The following table contains the Debye temperature and static permittivity of 13 crystals of four elements. None of the values are measured. They were obtained from calculations with LDA in the unnamed plane-wave code.

| crystal | elastic Debye temperature (K) | static relative permittivity |
|---|---|---|
| Sc3GaInN5 (R3m) | 665.8 | 44 |
| Y2ScInN4 (R-3m) | 598.2 | 51 |
| YScV2O8 (I-4) | 533.6 | 20 |
| ThHfSi2O8 (I-4m2) | 495.9 | 13 |
| MgZnIn4O8 (F-43m) | 449.5 | 10 |
| CaBiAsO6 (P312) | 424.4 | 12 |
| BaBiAsO6 (P312) | 342.7 | 12 |
| Zn4TeSe2S (I-42m) | 283.5 | 10 |
| Li3PSeS3 (Cm) | 278.4 | 7 |
| Mg6TeSe3S2 (P3m1) | 248.6 | 7 |
| Li3PSe2S2 (Fmm2) | 242.0 | 8 |
| Mg2HgSeS2 (Cm) | 224.1 | 10 |
| Li3PSe3S (Cm) | 216.4 | 8 |

Among the crystals in the table, Sc3GaInN5 has the highest Debye temperature, at 665.8 K, and Li3PSe3S the lowest, at 216.4 K. Crystals with a higher Debye temperature tend to have a higher static permittivity as well, although the relation is not strict.

The comparison of Li3PSeS3 with Mg2HgSeS2 runs against this pattern. Although Li3PSeS3 has a higher Debye temperature (278.4 K versus 224.1 K), its static permittivity of 7 is lower than that of Mg2HgSeS2 (10). The 3 crystals that contain scandium have a mean Debye temperature of 599.2 K, compared with 320.6 K for the others.